**Computed density, minimum optical phonon frequency and maximum zone-centre phonon frequency without LO shift for crystals that contain zirconium**

The entries in the table are the density, minimum optical phonon frequency and maximum zone-centre phonon frequency without LO shift of 8 crystals that contain zirconium, computed with r2SCAN+D3(BJ)-ATM in the unnamed plane-wave code.

| crystal | structure | density (g/cm³) | min. optical phonon at Γ (cm⁻¹) | max. phonon at Γ, no LO shift (cm⁻¹) |
|---|---|---|---|---|
| Zr3Ge3N8 | Imm2 | 5.89 | 103.76 | 881.6 |
| ZrTi3O8 | Cmmm | 4.59 | -95.77 | 810.8 |
| NaLaZr2O6 | Amm2 | 5.24 | -72.44 | 774.4 |
| ZrTiO4 | I-4m2 | 4.39 | -145.87 | 667.7 |
| ZrHfO4 | I-4m2 | 6.54 | 130.78 | 641.4 |
| BaZrO3 | cubic perovskite | 6.21 | 106.71 | 503.1 |
| ZrHf2S6 | C2/m | 5.21 | 55.24 | 338.4 |
| ZrSn3S8 | R-3m | 4.17 | 28.29 | 336.7 |

The density ranges from 4.17 g/cm³ for ZrSn3S8 to 6.54 g/cm³ for ZrHfO4. The minimum optical phonon frequency and the density go roughly hand in hand: a higher minimum optical phonon frequency usually comes with a higher density. The trend does not hold for ZrSn3S8 and ZrTi3O8. With 28.29 cm⁻¹, ZrSn3S8 has the higher minimum optical phonon frequency (against -95.77 cm⁻¹ for ZrTi3O8), but its density is lower: 4.17 g/cm³ against 4.59 g/cm³. A negative entry in this table should not be read as a frequency below zero. By convention it marks an imaginary frequency, and an imaginary frequency tells us that the structure is not stable in this form.